**Values of minimum direct gaps for crystals that contain scandium**

The table lists the minimum direct gaps of 11 crystals that contain scandium, calculated with HSE06 in VASP. The geometries were taken from a prior relaxation with r2SCAN. Mean atomic masses are derived from the formulas, not from the calculations.

```
crystal,structure,mean atomic mass (u),minimum direct gap (eV)
Lu2YScO6,R3,58,5.9
ScAl2GaO6,P-3m1,26,5.2
LaMgScO4,Aem2,39,5.1
ScZnGaO4,R3m,35,4.2
Li2YScS4,C2/m,34,2.9
Y3Sc4N7,C2/m,39,1.7
Sc5InN6,C2/m,35,1.6
YSc3Al2N6,Pmm2,30,1.5
Y3Sc2AlN6,P2/m,39,1.2
Na3Sc3Ga2N6,P-6,31,1.0
YScN2,P4/nmm,40,1.0
```

Sorting by minimum direct gap does not bring the values of mean atomic mass into any recognizable order. Similar minimum direct gap does not imply similar mean atomic mass: ScAl2GaO6 and LaMgScO4 have values of minimum direct gap of 5.2 eV and 5.1 eV, yet values of mean atomic mass of 26 u and 39 u.